**Volume per atom, effective electron mass and density for a set of crystals of space group I4/mcm**

We calculated the volume per atom, effective electron mass and density of 7 crystals of space group I4/mcm with SCAN in VASP, and the table summarizes the results.

| crystal | volume per atom (Å³) | electron mass (mₑ) | density (g/cm³) |
|---|---|---|---|
| CsHF2 | 17.919 | 0.51 | 3.98 |
| AlBiO3 | 10.618 | 0.23 | 8.88 |
| KHF2 | 12.995 | 0.57 | 2.50 |
| ScAlO3 | 9.311 | 1.17 | 4.28 |
| AlGaO3 | 9.310 | 0.21 | 5.16 |
| NaAlTe2 | 29.033 | 0.31 | 4.36 |
| AlInO3 | 9.823 | 0.25 | 6.42 |

Of all the crystals listed, AlBiO3 has the highest density, at 8.88 g/cm³. The lowest value belongs to KHF2, at 2.50 g/cm³. Crystals with a higher density mostly have a smaller effective electron mass, though this is a tendency and not a strict rule. Compare AlBiO3 with AlGaO3. Although AlBiO3 has the higher density (8.88 g/cm³ versus 5.16 g/cm³), its effective electron mass of 0.23 mₑ is larger than the 0.21 mₑ of AlGaO3. The 4 crystals that contain oxygen have a mean density of 6.19 g/cm³, compared with 3.61 g/cm³ for the others. ScAlO3 and NaAlTe2 have nearly the same density (4.28 g/cm³ and 4.36 g/cm³) but clearly different effective electron masses: 1.17 mₑ and 0.31 mₑ.